## Calculated density of states near the Fermi level, formation energy and mean nearest-neighbour distance of crystals that contain ruthenium

Table contents: density of states near the Fermi level, formation energy and mean nearest-neighbour distance of 12 crystals that contain ruthenium, from RPBE calculations performed with VASP 6.6.1. The mean atomic mass is not a calculated quantity. It follows directly from the chemical formula.

```
crystal      structure  mean atomic mass (u)  DOS within 0.2 eV of the Fermi level (states/eV per atom)  formation energy (eV/atom)  mean nearest-neighbour distance (Å)
Ni2RuSi6        I4/mmm                  43.0                                                      0.286                     −0.3289                               2.3823
HfRuSn2O6       P4/mmm                  61.3                                                      0.347                     −1.4646                               2.1812
Ti2FeRuO6           R3                  34.9                                                      0.379                     −1.9013                               1.9665
AlCu2Ru          F-43m                  63.8                                                      0.399                     −0.1519                               2.5844
Co2RuSi6        I4/mmm                  43.0                                                      0.425                     −0.3596                               2.3404
Ni2Pt2RuSi4       P3m1                  80.1                                                      0.438                     −0.2535                               2.3760
Ir2RuSi6        I4/mmm                  72.7                                                      0.451                     −0.3974                               2.4765
Nb4Ru2CN         P-3m1                  75.0                                                      0.727                     −0.3649                               2.3411
FeRuBi2O6           R3                  67.1                                                      0.752                     −0.9280                               2.0943
RuSi2         fluorite                  52.4                                                      0.778                     −0.2123                               2.4693
Co2Ni2Pt3Ru       P4mm                 115.2                                                      1.316                     −0.0359                               2.6326
TaAgRu2        Heusler                 122.7                                                      1.381                      0.1459                               2.7457
```

Among the listed crystals, density of states near the Fermi level is highest for TaAgRu2 (1.381 states/eV per atom) and lowest for Ni2RuSi6 (0.286 states/eV per atom). In most cases the density of states near the Fermi level is higher where the mean atomic mass is higher. Compared with RuSi2, Ni2Pt2RuSi4 has a higher mean atomic mass (80.1 u against 52.4 u), while its density of states near the Fermi level is lower (0.438 states/eV per atom against 0.778 states/eV per atom).